The table below lists the minimum direct gap, mean nearest-neighbour distance and ionisation energy of 9 films with (11-20) faces that contain antimony, which we calculate with LDA in VASP 6.6.1.

| crystal | crystal structure | film | minimum direct gap (eV) | mean nearest-neighbour distance (Å) | ionisation energy (eV) |
|---|---|---|---|---|---|
| Ga3SbAsP(11-20) | P3m1 | 4.0 Å | 1.57 | 2.368 | 5.36 |
| Ga4SbAsP2(11-20) | – | 8 Å, As at the surface | 1.12 | 2.387 | 5.20 |
| Ga4BiSbP2(11-20) | – | 8 Å, Bi at the surface | 1.07 | 2.405 | 4.77 |
| AlInSbP(11-20) | R3m | 4.2 Å | 1.63 | 2.438 | 5.54 |
| LiZnSb(11-20) | P6_3mc | 8.7 Å | 0.87 | 2.623 | 4.20 |
| GaInSb2(11-20) | P3m1 | 8.8 Å | 1.11 | 2.657 | 4.96 |
| InAlSb2(11-20) | R3m | 11.1 Å | 0.73 | 2.681 | 4.90 |
| CaZn2Sb2(11-20) | P-3m1 | 8.7 Å | 0.72 | 2.713 | 4.15 |
| BaCa2Sb2(11-20) | P-3m1 | 7.6 Å | 0.92 | 3.123 | 3.97 |

In most cases, a crystal with a larger mean nearest-neighbour distance has a lower ionisation energy. Compared with Ga4SbAsP2(11-20), AlInSbP(11-20) has a larger mean nearest-neighbour distance, 2.438 Å against 2.387 Å, but an ionisation energy that is higher, 5.54 eV against 5.20 eV. The mean nearest-neighbour distance ranges from 2.368 Å for Ga3SbAsP(11-20) to 3.123 Å for BaCa2Sb2(11-20).